## Shear modulus, maximum zone-centre phonon frequency without LO shift and elastic constant C44 across crystals that contain oxygen

Each row is one of 20 crystals that contain oxygen. The columns give shear modulus, maximum zone-centre phonon frequency without LO shift and elastic constant C44. Every value was calculated with PET-OMAD-S, using UPET 0.3.1.

```
crystal           structure  shear modulus (GPa)  max. phonon at Γ, no LO shift (cm⁻¹)  C44 (GPa)
SrWO3      cubic perovskite                 60.0                                 662.1      33.96
Ca4As2O              I4/mmm                 42.8                                 427.8      39.03
Cs3TaO8               I-42m                 11.1                                 882.0       8.03
Sr3PbO                Pm-3m                 36.4                                 241.3      39.88
LiOsO3                  R3c                 77.9                                 686.3      99.69
WMoO6                P6/mmm                106.4                                 985.9      54.75
SnPbO3     cubic perovskite                 80.8                                 665.9      72.38
CO2                   I-42d                127.2                                1067.7     171.64
ReMoO6               P6/mmm                108.8                                 964.9      55.64
ZnSiO3                  R-3                 69.9                                 765.2      29.54
SrTaO3     cubic perovskite                 73.8                                 642.5      42.62
TiO2                 rutile                 86.6                                 782.6     116.07
Y2O3                  P-3m1                 48.5                                 498.0      79.57
BaPbO3     cubic perovskite                 60.8                                 556.2      49.34
Li2TiMoO6                R3                 55.2                                 877.2      41.09
BaO               rock salt                 38.1                                  85.3      34.13
Li2TaNbO6              P4/m                 97.7                                 866.0      62.96
PbZrO3     cubic perovskite                 76.2                                 534.9      57.27
BaTaO3     cubic perovskite                 95.0                                 561.0      73.30
Ba2TaInO6            P4/mmm                 82.4                                 739.9      71.43
```

For elastic constant C44, CO2 leads with 171.64 GPa. Cs3TaO8 comes last with 8.03 GPa. The trend is positive. A higher elastic constant C44 usually comes with a higher shear modulus. Not every pair fits. For LiOsO3, the elastic constant C44 is 99.69 GPa, higher than the 55.64 GPa of ReMoO6. Its shear modulus of 77.9 GPa is lower than the 108.8 GPa of ReMoO6.